Calculated ionisation energy, band gap and electron affinity for films that contain bismuth

The table below lists the ionisation energy, band gap and electron affinity of 8 films that contain bismuth. All values were calculated with LAK in VASP. The crystal structures used here were relaxed beforehand with a different method, PBEsol.

| crystal | crystal structure | film | ionisation energy (eV) | band gap (eV) | electron affinity (eV) |
|---|---|---|---|---|---|
| BiAsO4(001) | I4_1/a | 11.6 Å | 7.6 | 3.3 | 4.340 |
| Na2YBiS4(11-20) | – | 8 Å, Y at the surface | 5.3 | 3.2 | 2.154 |
| NaBiS2(11-20) | – | 8 Å, Bi at the surface | 5.0 | 2.2 | 2.773 |
| AgBi2S3Cl(010) | P2_1/m | 4.0 Å | 5.6 | 1.9 | 3.677 |
| BiSbTe2Se(010) | Cm | 4.2 Å | 4.9 | 1.5 | 3.429 |
| BaAgBi(11-20) | P6_3/mmc | 9.8 Å | 3.6 | 0.4 | 3.143 |
| BiSb(11-20) | R3m | 6.7 Å | 4.5 | 0.3 | 4.195 |
| Na3Bi(0001) | P6_3/mmc | 19.3 Å | 2.8 | 0.2 | 2.683 |

- The band gap spans a range from 0.2 eV for Na3Bi(0001) up to 3.3 eV for BiAsO4(001). These are the smallest and largest values in the table.
- There is a tendency in the table: where the ionisation energy is higher, the band gap is usually larger as well. It is a tendency, not a strict law, so some crystals may not follow it.
- One exception is given by AgBi2S3Cl(010) and Na2YBiS4(11-20), with values of ionisation energy of 5.6 eV and 5.3 eV and values of band gap of 1.9 eV and 3.2 eV. Here the crystal with the higher ionisation energy, AgBi2S3Cl(010), has the smaller band gap.
- The 3 crystals that contain sulfur have a mean band gap of 2.4 eV, while the rest have a mean of 1.1 eV.